Table of mean nearest-neighbour distance and formation energy for crystals of space group P6_3/mmc

This table covers 15 crystals of space group P6_3/mmc. For each, it gives the mean nearest-neighbour distance and formation energy. We calculated them with MACE-MPA-0 in MACE.

| crystal | mean nearest-neighbour distance (Å) | formation energy (eV/atom) |
|---|---|---|
| TaGe | 2.5279 | 0.417 |
| CrSb | 2.6909 | 0.415 |
| AlW2C | 2.2822 | -0.029 |
| RbAuTe2 | 3.0868 | -0.292 |
| YAlOs3Si | 2.6063 | -0.342 |
| LaZnTl | 3.0030 | -0.373 |
| CoNiSi | 2.3223 | -0.453 |
| GaInS3 | 2.4705 | -0.506 |
| ScAuSn | 2.8667 | -0.611 |
| NaTaO2 | 2.2112 | -2.241 |
| RbMgBO3 | 1.7638 | -2.387 |
| YAgO2 | 2.1419 | -2.402 |
| ScAlO3 | 2.0148 | -3.035 |
| LaAlO3 | 1.9791 | -3.231 |
| YAlO3 | 1.9465 | -3.382 |

Crystals with a larger mean nearest-neighbour distance mostly have a higher formation energy as well. ScAuSn and AlW2C break the pattern. The mean nearest-neighbour distance is 2.8667 Å for ScAuSn and 2.2822 Å for AlW2C. The formation energy is -0.611 eV/atom for ScAuSn and -0.029 eV/atom for AlW2C, so that of ScAuSn is lower. LaZnTl likewise goes against the tendency when set beside TaGe. Its mean nearest-neighbour distance of 3.0030 Å exceeds the 2.5279 Å of TaGe. However, the formation energy of LaZnTl is lower: -0.373 eV/atom, against 0.417 eV/atom for TaGe.